**Volume per atom, effective hole mass and effective electron mass for a set of crystals of three elements**

This table holds calculated volume per atom, effective hole mass and effective electron mass for 15 crystals of three elements. The method is LDA, the program CP2K 2026.2.

| crystal | structure | volume per atom (Å³) | hole mass (mₑ) | electron mass (mₑ) |
|---|---|---|---|---|
| Cd2SeS | R3m | 25.93 | 0.17 | 0.1 |
| In3Se2S | Cm | 27.17 | 0.11 | 0.1 |
| Cd3SeS2 | Cm | 25.42 | 0.22 | 0.1 |
| AlIn3P4 | Amm2 | 23.58 | 0.18 | 0.1 |
| Zn5Te4S | R3m | 25.57 | 0.19 | 0.1 |
| Ga3Te2Se | C2/m | 27.67 | 0.31 | 0.2 |
| MgGeN2 | I-42d | 11.46 | 0.56 | 0.3 |
| HgPbS2 | P3m1 | 28.48 | 0.56 | 0.3 |
| ZrSO | P4/nmm | 13.13 | 0.44 | 0.4 |
| GeSiC2 | P-6m2 | 14.43 | 0.49 | 0.4 |
| ScGaN2 | R-3m | 10.07 | 0.67 | 0.5 |
| AlBN2 | Pca2_1 | 7.65 | 0.67 | 0.6 |
| ScAlO3 | R3m | 10.74 | 1.05 | 0.7 |
| CuAsF4 | R-3m | 11.51 | 3.95 | 1.1 |
| ZrCoSb | half-Heusler | 17.85 | 1.26 | 1.7 |

The volume per atom mostly falls as the effective electron mass rises: a larger effective electron mass tends to mean a smaller volume per atom. HgPbS2 and Cd3SeS2 run against this: HgPbS2 has the larger effective electron mass (0.3 mₑ against 0.1 mₑ), yet its volume per atom is larger (28.48 Å³ against 25.42 Å³). The volume per atom is largest for HgPbS2 and smallest for AlBN2, at 28.48 Å³ and 7.65 Å³. The mean volume per atom is 9.73 Å³ among the 3 crystals that contain nitrogen and 20.96 Å³ among the rest.